Substitution energy and change in volume per atom of selected gallium-doped crystals

Calculated values of substitution energy and change in volume per atom are tabulated for 9 gallium-doped crystals. The method is PET-OMat-S and the program UPET 0.3.1.

```
crystal     crystal structure                      defect  substitution energy (eV)  change in volume (%)
ZnCdSnO4                 Pmma  Ga-doped, cell of 28 atoms                     1.255                  -1.8
InNi3Bi                 P-6m2  Ga-doped, cell of 30 atoms                    -0.025                  -1.1
Pb3TeSe2                 C2/m  Ga-doped, cell of 30 atoms                     0.558                  -0.9
Si2GeSnC2                P3m1  Ga-doped, cell of 24 atoms                     0.001                  -0.5
Al5W                   P6_322  Ga-doped, cell of 36 atoms                     0.333                   0.1
Al5Ni3                   C2/m  Ga-doped, cell of 32 atoms                     0.294                   0.1
Al7Co                    P2/m  Ga-doped, cell of 32 atoms                     0.080                   0.2
SiGe2Sn3C6                 Cm  Ga-doped, cell of 36 atoms                     0.286                   0.4
Si14GePb                P-42m  Ga-doped, cell of 32 atoms                     0.228                   0.7
```

The extremes of change in volume per atom are Ga-doped Si14GePb with 0.7 % and Ga-doped ZnCdSnO4 with -1.8 %. Across this table, the change in volume per atom gives no clear guide to the substitution energy. Splitting the table, the 3 crystals that contain germanium average 0.2 % in change in volume per atom, while the others average -0.6 %.